### Calculated minimum direct gaps for crystals of three elements

The values in this table were calculated, not taken from elsewhere: minimum direct gaps for 11 crystals of three elements, from LDA+U runs in SIESTA. All structures had been relaxed with PBEsol first, and the calculations here were done on those. Unlike the other columns, the mean atomic mass came from the formula alone.

| crystal | structure | minimum direct gap (eV) | mean atomic mass (u) |
|---|---|---|---|
| SiC2O6 | C222 | 6.4 | 16 |
| MgV2O6 | C2/m | 2.9 | 25 |
| TaNbO5 | I4mm | 1.1 | 51 |
| HfTiO4 | Pmc2_1 | 3.4 | 48 |
| CoCO3 | R-3c | 2.2 | 24 |
| ZrHfO4 | P2/c | 4.0 | 56 |
| Hf3TiO8 | Amm2 | 3.2 | 59 |
| MgTi2O5 | Cmcm | 3.2 | 25 |
| HfTiO4 | P2_1 | 3.0 | 48 |
| ZrSiO4 | R-3m | 1.4 | 31 |
| ZrTiO4 | P2/c | 3.1 | 34 |

The minimum direct gap ranged from 1.1 eV for TaNbO5 up to 6.4 eV for SiC2O6. There was no clear trend between the mean atomic mass and the minimum direct gap in this set.